### Crystals of space group C2/m that contain copper, with volume per atom and formation energy

We calculated the volume per atom and formation energy of 7 crystals of space group C2/m that contain copper with PET-MAD-S 1.6, using UPET. The table collects the results. The column with the mean atomic mass needs no calculation. The formula fixes it.

| crystal | mean atomic mass (u) | volume per atom (Å³) | formation energy (eV/atom) |
|---|---|---|---|
| CaCu2Sn2 | 80.9 | 21.12 | -0.338 |
| In2Cu | 97.7 | 20.55 | 0.084 |
| CuAu | 130.3 | 14.81 | -0.001 |
| InCuF4 | 42.4 | 14.15 | -2.193 |
| AlCu | 45.3 | 13.68 | -0.229 |
| AlCuIr | 94.2 | 13.21 | -0.436 |
| Cu3Pt | 96.4 | 12.57 | -0.117 |

The volume per atom ranges from 12.57 Å³ for Cu3Pt up to 21.12 Å³ for CaCu2Sn2. In this table the volume per atom and the formation energy show no clear relation.